The table below lists the net spin moment per atom, density of states near the Fermi level, work function and surface energy of 11 films with (100) faces, calculated with LDA in VASP.

```
crystal,crystal structure,film,net moment per atom (μB),DOS within 0.2 eV of the Fermi level (states/eV per atom),work function (eV),surface energy (J/m²)
CoRh(100),Pmmn,5.2 Å,1.10,1.7,5.0,3.05
Ni6Pt(100),C2/m,9.9 Å,0.57,1.8,5.1,2.94
Fe2Ni3(100),C2/m,3.5 Å,1.49,1.3,5.0,2.89
Ni5Pd2(100),C2/m,4.2 Å,0.59,1.9,5.2,2.47
Co3Pd4(100),C2/m,5.2 Å,1.04,1.3,5.1,2.17
CrCoAs(100),P4/nmm,3.5 Å,0.00,1.2,5.0,1.99
CoNi2Pd3(100),C2/m,6.4 Å,0.72,1.5,5.4,1.87
Ce2SiGe(100),Pmn2_1,3.9 Å,0.50,4.0,3.0,1.27
TiVO4(100),Cmmm,9.6 Å,0.15,0.4,6.1,0.97
Li2FeNiO4(100),I-4m2,5.9 Å,0.38,0.6,4.5,0.84
MoSnO4(100),Cmmm,13.2 Å,0.18,0.5,4.7,0.82
```

A higher surface energy mostly went together with a larger net spin moment per atom. Ni6Pt(100) and Co3Pd4(100) went against this trend. Ni6Pt(100) had the higher surface energy of the two (2.94 J/m² against 2.17 J/m²), yet its net spin moment per atom was smaller: 0.57 μB against 1.04 μB. The mean net spin moment per atom was 0.24 μB among the 3 crystals that contain oxygen and 0.75 μB among the rest. The net spin moment per atom ranged from 0.00 μB for CrCoAs(100) to 1.49 μB for Fe2Ni3(100).